### The Grüneisen parameter, density and elastic constant C12 of crystals that contain gold

The table collects calculated Grüneisen parameter, density and elastic constant C12 for 8 crystals that contain gold. The method was PET-OMAD-S, and the program UPET 0.3.1.

```
crystal     structure  Grüneisen parameter at 300 K  density (g/cm³)  C12 (GPa)
RbAuTe       P6_3/mmc                         1.208              6.9       42.4
BaAuSb       P6_3/mmc                         1.447              8.4       44.3
Al2Au    antifluorite                         1.677              7.7       85.8
Li2GaAu         F-43m                         1.719              8.1       60.4
Ta3Au           Pm-3n                         2.019             17.7      113.6
LiAlAu2       Heusler                         2.361             11.9       91.8
In2Au    antifluorite                         2.414             10.1       58.8
TiAlAu2       Heusler                         2.582             12.0      137.2
```

Looking down the column for Grüneisen parameter, we find the largest value for TiAlAu2 (2.582) and the smallest for RbAuTe (1.208). On the whole, the density is higher where the Grüneisen parameter is larger, though the tendency is not without exceptions. Compare In2Au with Ta3Au. The Grüneisen parameter of In2Au is 2.414, that of Ta3Au 2.019, and yet the density of In2Au (10.1 g/cm³) is lower than that of Ta3Au (17.7 g/cm³). The 3 crystals that contain aluminium have a mean Grüneisen parameter of 2.207, the others one of 1.761.